Table of transverse speed of sound, elastic constant C12, minimum direct gap and maximum zone-centre phonon frequency without LO shift for crystals of three elements

Each row is one of 7 crystals of three elements. The columns hold transverse speed of sound, elastic constant C12, minimum direct gap and maximum zone-centre phonon frequency without LO shift. The values come from HSE06 calculations run in the unnamed plane-wave code.

| crystal | structure | transverse speed of sound (km/s) | C12 (GPa) | minimum direct gap (eV) | max. phonon at Γ, no LO shift (cm⁻¹) |
|---|---|---|---|---|---|
| GaIn4N5 | R-3m | 3.454 | 154 | 1.4 | 603.83 |
| In3BN4 | P-43m | 3.587 | 142 | 1.4 | 704.41 |
| MgHfF6 | R-3 | 3.052 | 36 | 9.7 | 662.61 |
| MgHgTe2 | I-42d | 1.573 | 32 | 1.6 | 253.80 |
| MgWN2 | P6_3/mmc | 4.638 | 179 | 2.4 | 828.21 |
| KInSe2 | R-3m | 2.099 | 33 | 2.2 | 192.55 |
| CaSiF6 | Fm-3m | 3.395 | 15 | 9.7 | 719.11 |

The elastic constant C12 ranges from 15 GPa for CaSiF6 to 179 GPa for MgWN2. A higher transverse speed of sound tends to go with a higher elastic constant C12. Compare CaSiF6 with KInSe2. The transverse speed of sound of CaSiF6, 3.395 km/s, is higher than the 2.099 km/s of KInSe2. The elastic constant C12 of CaSiF6, 15 GPa, is lower than the 33 GPa of KInSe2. This goes against the tendency. GaIn4N5 and CaSiF6 have nearly the same transverse speed of sound, 3.454 km/s and 3.395 km/s. Their elastic constants C12 differ clearly, at 154 GPa and 15 GPa.